Computed band gaps of crystals of space group R3

For 13 crystals of space group R3, the band gaps given below were calculated with r2SCAN+rVV10 using VASP. Before these calculations, the structures had been relaxed using PBE+D3(BJ). The mean atomic mass is determined by the formula and is independent of the calculations.

| crystal | mean atomic mass (u) | band gap (eV) |
|---|---|---|
| InBN2 | 38 | 0.000 |
| Pt3SeS5 | 92 | 0.000 |
| Pt3Se5S | 112 | 0.000 |
| Hf3TeSe5 | 118 | 0.369 |
| ScBN2 | 21 | 0.952 |
| CdGeBr6 | 83 | 1.590 |
| SbAsI6 | 120 | 2.051 |
| BiSbI6 | 137 | 2.379 |
| AlBN2 | 16 | 2.598 |
| BiSbBr6 | 101 | 2.635 |
| BSbN2 | 40 | 2.702 |
| CdGeCl6 | 50 | 2.846 |
| HfCdBr6 | 96 | 3.263 |

Although their band gap is almost equal (2.598 eV for AlBN2, 2.635 eV for BiSbBr6), the two crystals differ markedly in mean atomic mass, with 16 u and 101 u. The mean atomic mass does not follow the band gap in any evident manner here. Of the entries, 3 contain selenium. Their band gap averages 0.123 eV, against 2.102 eV for the others.